**Maximum atomic spin moment and maximum gap near the Fermi level of point defects in crystals that contain oxygen**

The table lists maximum atomic spin moment and maximum gap near the Fermi level for 11 point defects in crystals that contain oxygen, calculated with PBEsol in VASP.

```
crystal,crystal structure,defect,max. spin moment of an atom (μB),max. gap near the Fermi level (eV)
Cs2NiO2,I4/mmm,"Ni interstitial, cell of 26 atoms",1.33,0.281
TiMnO3,R3c,"Mn-on-Ti antisite, cell of 40 atoms",4.14,0.379
MnCr2O4,spinel,"O vacancy (site 1 of 2), cell of 27 atoms",4.33,0.656
RbAgO,I4/mmm,"Co-doped, cell of 36 atoms",1.76,0.798
Mg3B2O6,Pnnm,25% Hg,0.27,2.175
ZrTiO4,I-4m2,"Zr vacancy, −1% biaxial strain in the (001) plane, cell of 29 atoms",0.85,2.190
TiSiO4,C2,4.17% N,0.52,2.615
ZrO2,Ccce,"Nb-doped, +2% biaxial strain in the (110) plane, cell of 24 atoms",0.72,3.206
La2LuYO6,Pm,"La vacancy (site 1 of 2), cell of 29 atoms",0.41,3.685
HfSiO4,I4_1/amd,25% Na,0.39,4.769
BeO,wurtzite,"Be vacancy, cell of 35 atoms",0.32,6.993
```

The largest maximum gap near the Fermi level in the table belongs to the Be vacancy in BeO (6.993 eV), the smallest to the Ni interstitial in Cs2NiO2 (0.281 eV). A larger maximum gap near the Fermi level is mostly accompanied by a smaller maximum atomic spin moment. Nb-doped ZrO2 and Mg3B2O6 with 25% Hg deviate from this tendency. Nb-doped ZrO2 has the larger maximum gap near the Fermi level of the two (3.206 eV against 2.175 eV), yet its maximum atomic spin moment is larger than that of Mg3B2O6 with 25% Hg (0.72 μB against 0.27 μB).